### Calculated change in volume per atom, substitution energy and distance to the site's neighbours of point defects in crystals that contain selenium

Below are the change in volume per atom, substitution energy and distance to the site's neighbours of 12 point defects in crystals that contain selenium. These were computed, not measured. We used PBE+D3(BJ) as run in the unnamed plane-wave code.

| crystal | crystal structure | defect | change in volume (%) | substitution energy (eV) | mean distance to neighbours (Å) |
|---|---|---|---|---|---|
| MoSeS | R3m | P-doped, −3% biaxial strain in the (0001) plane, cell of 36 atoms | -2.0 | 1.82 | 2.401 |
| Pt2TeSe2S | Pm | N-doped, cell of 24 atoms | -1.8 | 3.46 | 2.183 |
| Ti3Te2Se4 | P-3m1 | P-doped, cell of 36 atoms | -1.2 | 0.52 | 2.394 |
| GaTlTeSe | P-6m2 | Sb-doped, cell of 32 atoms | -0.8 | 0.99 | 2.626 |
| InSe | R3m | Ge-doped, cell of 28 atoms | -0.6 | 1.33 | 2.632 |
| SiSe2 | Ibam | Br-doped, cell of 36 atoms | -0.4 | 0.94 | 2.490 |
| Bi8TeSe3 | P3m1 | Sb-doped, cell of 48 atoms | -0.3 | -0.04 | 3.222 |
| W2SeS3 | P-3m1 | Br-doped, cell of 36 atoms | 0.1 | 1.37 | 2.641 |
| Ga4Te2SeS | P3m1 | Ge-doped, cell of 32 atoms | 0.1 | 1.09 | 2.618 |
| Zr2Sn2Se5S3 | Cm | Br-doped, cell of 24 atoms | 1.0 | -0.47 | 2.882 |
| Pd2Te2SeS | P3m1 | I-doped, cell of 36 atoms | 1.9 | 0.23 | 2.726 |
| WSeS | C2/m | Bi-doped, cell of 24 atoms | 2.7 | 2.38 | 2.874 |

Distance to the site's neighbours and change in volume per atom tended to rise together. A larger distance to the site's neighbours usually came with a larger change in volume per atom. An exception appeared with Sb-doped Bi8TeSe3. Its distance to the site's neighbours of 3.222 Å exceeded the 2.726 Å of I-doped Pd2Te2SeS. Its change in volume per atom of -0.3 % was nonetheless smaller than that of I-doped Pd2Te2SeS, which was 1.9 %.